The mean nearest-neighbour distance and minimum direct gap of films that contain oxygen

This table gives the mean nearest-neighbour distance and minimum direct gap for 7 films that contain oxygen. The values come from calculations with LDA, done in CP2K 2026.2.

\begin{tabular}{lrrrr}
\hline
crystal & crystal structure & film & mean nearest-neighbour distance (Å) & minimum direct gap (eV) \\
\hline
MgO(110) & rock salt & 8.8 Å & 2.03 & 1.8 \\
CaSnO3(10-11) & R-3 & 13.6 Å & 2.05 & 2.3 \\
Y2O3(0001) & R-3c & 5.0 Å & 2.08 & 2.6 \\
MgSnO3(0001) & R-3 & 4.7 Å & 1.94 & 3.2 \\
ZrO2(100) & Pca2\_1 & 5.3 Å & 1.99 & 3.7 \\
KClO3(010) & – & 8 Å, O at the surface & 1.73 & 4.8 \\
YPO4(110) & I4\_1/amd & 12.2 Å & 1.66 & 4.8 \\
\hline
\end{tabular}

As a tendency, the minimum direct gap is smaller in crystals whose mean nearest-neighbour distance is larger. This does not hold for every pair. The tendency fails for Y2O3(0001) and MgO(110). Of the two, Y2O3(0001) has the larger mean nearest-neighbour distance, with 2.08 Å against 2.03 Å. But the minimum direct gap of Y2O3(0001) is larger: 2.6 eV against 1.8 eV.